This table records the calculated mean nearest-neighbour distance and in-plane Young's modulus for 14 single layers. All calculations were done with PW91 in SIESTA.

```
crystal    mean nearest-neighbour distance (Å)  in-plane Young's modulus (N/m)
BiTeI                                     3.16                            26.1
PbBr2                                     3.09                            14.1
YTeI                                      3.06                            30.3
BiSbTe2Se                                 3.03                            55.1
PbCl2                                     2.96                            15.9
ScTeI                                     2.92                            36.5
GeTe                                      2.77                            40.9
HfSeS                                     2.60                            73.8
GeSe                                      2.58                            34.0
MoSeS                                     2.49                            87.4
CaO                                       2.35                           128.3
CdO                                       2.30                            92.5
SnO                                       2.18                            64.1
GeO                                       1.96                            68.6
```

Across the table, the mean nearest-neighbour distance was generally smaller for crystals whose in-plane Young's modulus was higher. Against this tendency, BiSbTe2Se had a higher in-plane Young's modulus than GeSe (55.1 N/m against 34.0 N/m) but a mean nearest-neighbour distance that was larger (3.03 Å against 2.58 Å). The mean nearest-neighbour distance ranged from 1.96 Å for GeO to 3.16 Å for BiTeI, so these two crystals had the smallest and the largest mean nearest-neighbour distance in the set.